# Computed density and lattice parameter a across crystals with the wurtzite structure

Here we present density and lattice parameter a for 11 crystals with the wurtzite structure, all calculated with SevenNet-0+D3(BJ) in SevenNet.

```
crystal,density (g/cm³),a (Å)
InN,6.80,3.55
GaN,6.03,3.20
CdTe,5.73,4.61
ZnO,5.56,3.26
CdSe,5.52,4.33
ZnS,4.14,3.80
MgTe,3.82,4.52
AlN,3.27,3.11
SiC,3.24,3.07
LiBr,2.96,4.11
MgO,2.81,3.29
```

Across these crystals, the lattice parameter a gives little guide to the density.